For 13 crystals that contain aluminium, the density and maximum zone-centre phonon frequency without LO shift were calculated with EAM using LAMMPS and are given below. The mean atomic mass listed in the table is obtained from the formula alone.

```
crystal,structure,mean atomic mass (u),density (g/cm³),"max. phonon at Γ, no LO shift (cm⁻¹)"
Al7Ni,C2/m,31,3.4,390
Al5Co,R-3c,32,3.7,388
Al2Ni,CdI2 type,38,4.6,328
Al2Co,P-3m1,38,4.7,341
Al2Pd,antifluorite,53,4.8,210
Al2CoNi,Cmcm,43,6.2,394
TiTaAl2,P2/m,71,6.7,282
Ta2Al5Cu,P4/mmm,70,7.2,311
AlFe2Co3,P4/mmm,53,7.3,321
Ta2Al5Ag,P4/mmm,76,7.4,284
Al2CuPt,P-3m1,78,7.8,265
TaAl,P-3m1,104,9.8,219
Al2Cu3Pt3,R-3m,104,13.1,299
```

The maximum zone-centre phonon frequency without LO shift ranges from 210 cm⁻¹ for Al2Pd to 394 cm⁻¹ for Al2CoNi. A higher maximum zone-centre phonon frequency without LO shift is in general accompanied by a lower mean atomic mass. One departure is seen for Al2Cu3Pt3, whose maximum zone-centre phonon frequency without LO shift of 299 cm⁻¹ is higher than the 210 cm⁻¹ of Al2Pd, while its mean atomic mass of 104 u is higher than the 53 u of Al2Pd. Averaged over the 3 crystals that contain nickel, the maximum zone-centre phonon frequency without LO shift is 371 cm⁻¹, compared with 292 cm⁻¹ for the rest of the table.